Computed Poisson's ratio, bulk modulus, shear modulus and density of states near the Fermi level of crystals of space group Cmmm that contain tungsten

Calculated values of the Poisson's ratio, bulk modulus, shear modulus and density of states near the Fermi level are reported for 6 crystals of space group Cmmm that contain tungsten. All calculations were performed with the unnamed plane-wave code at the r2SCAN level.

```
crystal  Poisson's ratio  bulk modulus (GPa)  shear modulus (GPa)  DOS within 0.2 eV of the Fermi level (states/eV per atom)
TaAl6W            0.2176               150.8                  105                                                        0.3
ZrW               0.3746               173.9                   48                                                        1.2
LaWO4             0.3654               174.1                   52                                                        0.4
VWSi4             0.1718               209.7                  176                                                        0.3
ScWO4             0.3142               221.0                   94                                                        0.3
WMoSi4            0.1554               226.5                  203                                                        0.1
```

With 203 GPa, the shear modulus of WMoSi4 is the highest in the set. The lowest shear modulus, 48 GPa, is calculated for ZrW. The shear moduli and the Poisson's ratios place the crystals in exactly opposite orders.